**Work function, maximum atomic spin moment and surface energy for a set of films with (111) faces**

Listed below are the work function, maximum atomic spin moment and surface energy of 19 films with (111) faces, as calculated with PBEsol in GPAW.

\begin{tabular}{lrrrrr}
\hline
crystal & crystal structure & film & work function (eV) & max. spin moment of an atom (μB) & surface energy (J/m²) \\
\hline
La2MnGa6(111) & Fm-3m & 5.1 Å & 3.45 & 2.3 & 1.270 \\
MnNi3(111) & Cu3Au type & 4.0 Å & 4.88 & 3.4 & 2.389 \\
TiAg3(111) & Cu3Au type & 9.4 Å & 4.37 & 1.2 & 1.087 \\
FePt3(111) & Cu3Au type & 8.9 Å & 5.43 & 3.2 & 1.890 \\
Mn3Ge(111) & Cu3Au type & 10.4 Å & 4.74 & 1.8 & 2.129 \\
Ni(111) & fcc & 12.0 Å & 5.23 & 0.7 & 2.307 \\
Fe(111) & bcc & 8.1 Å & 4.03 & 2.7 & 3.224 \\
FePd3(111) & Cu3Au type & 6.6 Å & 5.12 & 3.2 & 1.779 \\
CrAu3(111) & Cu3Au type & 4.7 Å & 5.07 & 3.5 & 1.042 \\
CoCu2(111) & fluorite & 6.3 Å & 4.45 & 1.7 & 1.035 \\
Fe3Ge(111) & Cu3Au type & 6.2 Å & 4.84 & 2.2 & 1.857 \\
Co(111) & fcc & 8.0 Å & 5.17 & 1.7 & 2.442 \\
Ni3Pt(111) & Cu3Au type & 4.2 Å & 5.29 & 0.8 & 2.107 \\
GaFe3(111) & Cu3Au type & 8.3 Å & 4.93 & 2.4 & 2.183 \\
Fe3Pd(111) & Cu3Au type & 6.4 Å & 4.90 & 2.8 & 2.196 \\
FeNi3(111) & Cu3Au type & 8.1 Å & 5.17 & 2.9 & 2.365 \\
Fe3Pt(111) & Cu3Au type & 4.2 Å & 4.92 & 2.8 & 2.240 \\
Co3Pt(111) & Cu3Au type & 8.3 Å & 5.27 & 1.8 & 2.216 \\
Fe3Ni(111) & Cu3Au type & 8.1 Å & 5.16 & 2.6 & 2.582 \\
\hline
\end{tabular}

The largest maximum atomic spin moment in the table belongs to CrAu3(111), at 3.5 μB, and the smallest to Ni(111), at 0.7 μB. In this table, maximum atomic spin moment and surface energy show no clear relation. A mean maximum atomic spin moment of 2.8 μB is found for the 9 crystals that contain iron, and one of 1.9 μB for all others.